**Crystals of space group P3m1 that contain phosphorus and their calculated minimum direct gaps**

Below are calculated values of the minimum direct gaps for 17 crystals of space group P3m1 that contain phosphorus, obtained with HSE06 in VASP. The geometries used here come from earlier relaxations with PBE. The mean atomic mass is not a result of the calculations but follows directly from the formula.

```
crystal	mean atomic mass (u)	minimum direct gap (eV)
Al2GaP3	36	2.928
Al6AsP5	33	2.730
Ga3SbP2	65	0.304
B3SbAsP	43	2.117
Al3SbP2	44	1.445
Ga3InAsP3	61	1.402
Ga4As3P	67	1.314
Ga3InP4	56	1.628
AlIn2P3	58	1.905
Al4As3P	45	2.495
Li3LaSbP	52	1.542
B3SbP2	36	2.263
SiSnP2	52	1.917
K2Mg2SbP	47	0.679
AlBPN	21	2.165
ScInPN	51	1.632
AlSbAsP	64	0.888
```

The largest minimum direct gap in the table belongs to Al2GaP3, at 2.928 eV, while Ga3SbP2 has the smallest, at 0.304 eV. As a rule, though not in every case, the crystals with a larger minimum direct gap are those with a lower mean atomic mass. AlIn2P3 and K2Mg2SbP go against this tendency: with a minimum direct gap of 1.905 eV, AlIn2P3 exceeds K2Mg2SbP (0.679 eV) in this respect, yet its mean atomic mass, 58 u, is higher than that of K2Mg2SbP, 47 u. SiSnP2 and Al3SbP2 also go against the tendency: SiSnP2 has the larger minimum direct gap (1.917 eV against 1.445 eV), yet its mean atomic mass is higher than that of Al3SbP2 (52 u against 44 u). For the 7 crystals that contain antimony, the mean minimum direct gap comes to 1.320 eV, and for the rest it comes to 2.012 eV.